### Crystals of the NiAs type: elastic constant C12, lattice parameter c and c-axis phonon-limited resistivity at 300 K

9 crystals of the NiAs type. Columns: elastic constant C12, lattice parameter c and c-axis phonon-limited resistivity at 300 K. Values calculated with PBEsol, run in the unnamed plane-wave code.

```
crystal,C12 (GPa),c (Å),c-axis phonon-limited resistivity at 300 K (μΩ cm)
AlRh,102.40,7.857,7
NiSb,105.34,5.073,10
PdSb,114.59,5.570,16
NiSe,130.60,5.098,19
ScS,54.81,6.375,21
ScSe,47.28,6.627,28
ZrTe,65.29,7.859,28
NiS,157.28,5.072,28
ScTe,39.08,6.939,36
```

Of all entries, NiS has the highest elastic constant C12 and ScTe the lowest (157.28 GPa and 39.08 GPa). Where the lattice parameter c is larger, the elastic constant C12 is mostly lower. Exception: AlRh has the larger lattice parameter c (7.857 Å vs 6.375 Å for ScS), but its elastic constant C12 is higher (102.40 GPa vs 54.81 GPa). ZrTe and ScSe also go against the trend: ZrTe has the larger lattice parameter c (7.859 Å vs. 6.627 Å), but its elastic constant C12 is higher (65.29 GPa vs. 47.28 GPa). Elastic constant C12 along the group: ScS 54.81 GPa, ScSe 47.28 GPa, ScTe 39.08 GPa. Falling at every step. The lattice parameter c of NiSb (5.073 Å) is close to that of NiS (5.072 Å), but their elastic constant C12 values are 105.34 GPa and 157.28 GPa. Crystals that contain scandium: 3, mean elastic constant C12 47.06 GPa. All others: mean 112.58 GPa.